# Results for crystals with the fluorite structure: lattice parameters a

The following table contains calculated values of the lattice parameters a for 7 crystals with the fluorite structure. The calculations were performed in VASP with PBE+D3(BJ). The values of mean atomic mass were taken from the formulas and are not outputs of the calculations.

```
crystal  mean atomic mass (u)   a (Å)
MgH2                      8.8  4.6744
SnO2                     50.2  5.1161
ZrO2                     41.1  5.0882
CoSi2                    38.4  5.3026
NbH2                     31.6  4.5024
BaF2                     58.4  6.2426
TcN2                     41.7  4.8297
```

At 6.2426 Å, the lattice parameter a of BaF2 is the largest in this set. That of NbH2, at 4.5024 Å, is the smallest. The data indicate that mean atomic mass and lattice parameter a tend to increase together. A higher mean atomic mass is mostly accompanied by a larger lattice parameter a. One exception is TcN2, compared with CoSi2. Although the mean atomic mass of TcN2 is higher (41.7 u against 38.4 u), its lattice parameter a (4.8297 Å) is smaller than that of CoSi2 (5.3026 Å).